For 12 crystals with the antifluorite structure, the Fermi velocity and density of states near the Fermi level were calculated with PW91 using FLEUR, and the results are collected below. Lattice parameters and atomic positions were fixed at the values from a PBEsol relaxation. The listed mean atomic mass derives from composition alone, not from the calculations.

| crystal | mean Fermi velocity (×10⁵ m/s) | DOS within 0.2 eV of the Fermi level (states/eV per atom) | mean atomic mass (u) |
|---|---|---|---|
| Mg2Zn | 9.2 | 0.479 | 38 |
| Fe2P | 3.4 | 1.060 | 48 |
| Ni2P | 4.6 | 0.796 | 49 |
| Mg2Cd | 9.4 | 0.490 | 54 |
| Mg2Sb | 7.6 | 0.666 | 57 |
| Ga2Cu | 12.4 | 0.311 | 68 |
| Rh2P | 8.7 | 0.310 | 79 |
| Al2Pt | 9.9 | 0.393 | 83 |
| Al2Au | 10.9 | 0.304 | 84 |
| Ga2Au | 11.2 | 0.310 | 112 |
| Ir2P | 10.1 | 0.293 | 138 |
| In2Au | 11.3 | 0.348 | 142 |

The density of states near the Fermi level is usually lower where the mean atomic mass is higher. The trend does not hold for In2Au and Al2Au, among others: In2Au has the higher mean atomic mass of the two (142 u against 84 u) but a higher density of states near the Fermi level (0.348 states/eV per atom against 0.304 states/eV per atom).